# Fermi velocity, mean nearest-neighbour distance and formation energy of crystals of space group R-3m

The values in the following table are the Fermi velocity, mean nearest-neighbour distance and formation energy of 16 crystals of space group R-3m. I obtained them from vdW-DF-cx calculations carried out in SIESTA 5.4.2.

| crystal | mean Fermi velocity (×10⁵ m/s) | mean nearest-neighbour distance (Å) | formation energy (eV/atom) |
|---|---|---|---|
| HgPbTe2 | 6.052 | 3.0949 | -0.250 |
| GaInBi2 | 9.480 | 3.0174 | 0.063 |
| GaInSb2 | 8.738 | 2.9330 | 0.012 |
| ZnCdTe2 | 5.321 | 2.9178 | -0.200 |
| HgZnTe2 | 6.036 | 2.9131 | -0.140 |
| NbW | 4.931 | 2.7973 | 0.427 |
| ZnAg | 12.173 | 2.7712 | -0.026 |
| RuMo | 5.554 | 2.7382 | 0.130 |
| CuAg | 12.653 | 2.7061 | 0.141 |
| CuIr | 3.745 | 2.6175 | 0.121 |
| ZnPd | 8.112 | 2.6098 | -0.395 |
| ZnCu | 11.538 | 2.5851 | -0.065 |
| ZnNi | 4.218 | 2.5119 | -0.138 |
| FeNi | 3.491 | 2.4797 | 0.009 |
| HfTaC2 | 7.473 | 2.2525 | -0.961 |
| TaNbC2 | 7.424 | 2.2241 | -0.723 |

I find the highest Fermi velocity for CuAg and the lowest for FeNi, at 12.653 ×10⁵ m/s and 3.491 ×10⁵ m/s respectively. Knowing the Fermi velocity of a crystal in this table tells little about its mean nearest-neighbour distance.